# Computed maximum atomic spin moment, change in volume per atom and gap between filled and empty levels for point defects in crystals that contain silicon

For 7 point defects in crystals that contain silicon, the maximum atomic spin moment, change in volume per atom and gap between filled and empty levels were calculated with PBE. The calculations were performed with VASP 6.6.1, and the results are collected in the table.

| crystal | crystal structure | defect | max. spin moment of an atom (μB) | change in volume (%) | gap between filled and empty levels (eV) |
|---|---|---|---|---|---|
| MgSiN2 | Pna2_1 | 12.5% B | 0.148 | -1.981 | 0.000 |
| CdSiN2 | R3m | Ag-doped, cell of 28 atoms | 0.159 | -1.432 | 0.000 |
| SnSiO4 | Cmmm | 3.12% N, +3% biaxial strain in the (010) plane | 0.583 | 0.192 | 1.091 |
| SiGeO4 | Pnc2 | V-doped, cell of 24 atoms | 0.968 | 0.721 | 0.241 |
| Si3N4 | I-43d | 6.25% C | 0.346 | 1.214 | 0.890 |
| ScTaSi2O8 | I-4m2 | 25% Al | 0.136 | 1.891 | 0.000 |
| Si3Ge3N8 | C2 | Sb-doped, cell of 28 atoms | 0.171 | 3.684 | 0.000 |

Where the gap between filled and empty levels is larger, the maximum atomic spin moment is mostly larger too. This trend is not followed by SnSiO4 with 3.12% N and V-doped SiGeO4. For SnSiO4 with 3.12% N, the gap between filled and empty levels is 1.091 eV and the maximum atomic spin moment is 0.583 μB, while for V-doped SiGeO4 they are 0.241 eV and 0.968 μB. Thus the gap between filled and empty levels of SnSiO4 with 3.12% N is larger, but its maximum atomic spin moment is smaller. With 0.968 μB, V-doped SiGeO4 has the largest maximum atomic spin moment of all crystals in the table, whereas the maximum atomic spin moment of ScTaSi2O8 with 25% Al is smallest, at 0.136 μB. The mean maximum atomic spin moment amounts to 0.562 μB for the 3 crystals that contain oxygen and to 0.206 μB for all other crystals in the table.